# Calculated values of mean nearest-neighbour distance, surface energy and band gap across films with (010) faces that contain phosphorus

This table collects the calculated mean nearest-neighbour distance, surface energy and band gap of 8 films with (010) faces that contain phosphorus. VASP serves for all calculations, which use PBEsol.

| crystal | crystal structure | film | mean nearest-neighbour distance (Å) | surface energy (J/m²) | band gap (eV) |
|---|---|---|---|---|---|
| AlGaAsP(010) | Pmc2_1 | 13.6 Å | 2.376 | 0.6 | 1.0 |
| Al2GaInSb2P2(010) | Cm | 6.2 Å | 2.459 | 0.5 | 0.5 |
| B4PN3(010) | Cm | 3.9 Å | 1.501 | 2.0 | 0.4 |
| Al6Sb3AsP2(010) | Cm | 18.6 Å | 2.452 | 0.6 | 0.3 |
| Ga4InAs2P3(010) | Cm | 5.9 Å | 2.384 | 0.8 | 0.3 |
| TaNb2P3(010) | Cc | 7.0 Å | 2.440 | 2.6 | 0.0 |
| Al6Sb3As2P(010) | Cm | 6.2 Å | 2.480 | 0.7 | 0.0 |
| TaNbP2(010) | Pc | 4.7 Å | 2.481 | 2.3 | 0.0 |

With 2.6 J/m², TaNb2P3(010) reaches the highest surface energy of the set. Al2GaInSb2P2(010) marks the other end with 0.5 J/m². A higher surface energy mostly goes with a smaller band gap in this set. B4PN3(010) and Al6Sb3As2P(010) illustrate a departure: the surface energy is 2.0 J/m² for B4PN3(010) and 0.7 J/m² for Al6Sb3As2P(010), but the band gap of B4PN3(010) (0.4 eV) is larger than that of Al6Sb3As2P(010) (0.0 eV). For the 4 entries that contain aluminium, the average surface energy comes to 0.6 J/m², while the remaining entries average 1.9 J/m².